## Results for crystals that contain tungsten: mean nearest-neighbour distance, formation energy and density

For 16 crystals that contain tungsten, the mean nearest-neighbour distance, formation energy and density were calculated with rev-vdW-DF2 using CP2K. The results are collected in the following table. The mean atomic mass requires no calculation of the crystal, as it is fixed by the chemical formula.

```
crystal      structure  mean nearest-neighbour distance (Å)  mean atomic mass (u)  formation energy (eV/atom)  density (g/cm³)
WS2                R3m                               2.4148                 82.65                       -1.02              7.7
ReW2S6              Cm                               2.4073                 82.92                       -0.85              7.8
HfWMo2Se8         Pmm2                               2.5750                 98.83                       -0.70              7.5
HfWN2             C2/m                               2.2060                 97.59                       -1.12             14.9
TaNbW2Si5           Cm                               2.5782                 86.88                       -0.19              9.6
VW3Se2S6          Imm2                               2.4181                 79.40                       -0.91              7.1
WSnS4            P-3m1                               2.5236                 71.80                       -0.43              5.9
TaWN2              P-6                               2.0524                 98.20                       -0.88             14.7
Ta2PtW          P4/mmm                               2.7927                185.20                       -0.30             18.4
NbW2            I4/mmm                               2.7617                153.53                       -0.04             15.4
TaWS4               Cm                               2.4289                 82.17                       -1.17              7.4
TiWSi4            F222                               2.5117                 57.34                       -0.35              6.8
WAs           wurtzite                               2.5638                129.38                        0.52             12.3
Ta2Nb3WC3N3       P31m                               2.1839                 75.21                       -0.92             11.7
HfTiW2Si4         Pmm2                               2.5905                 88.30                       -0.20              9.4
ZrWS2             Pmm2                               2.5320                 84.80                       -0.93              8.8
```

The largest mean nearest-neighbour distance in the table belongs to Ta2PtW (2.7927 Å), the smallest to TaWN2 (2.0524 Å). In general, the formation energy is higher where the mean nearest-neighbour distance is larger, with some exceptions. One departure from the trend concerns TaWS4 and TaWN2. With a mean nearest-neighbour distance of 2.4289 Å, TaWS4 lies above TaWN2 at 2.0524 Å, but its formation energy, -1.17 eV/atom, is lower than that of TaWN2, -0.88 eV/atom. HfWMo2Se8 and WAs differ little in mean nearest-neighbour distance, with 2.5750 Å and 2.5638 Å respectively, but considerably in formation energy, with -0.70 eV/atom and 0.52 eV/atom.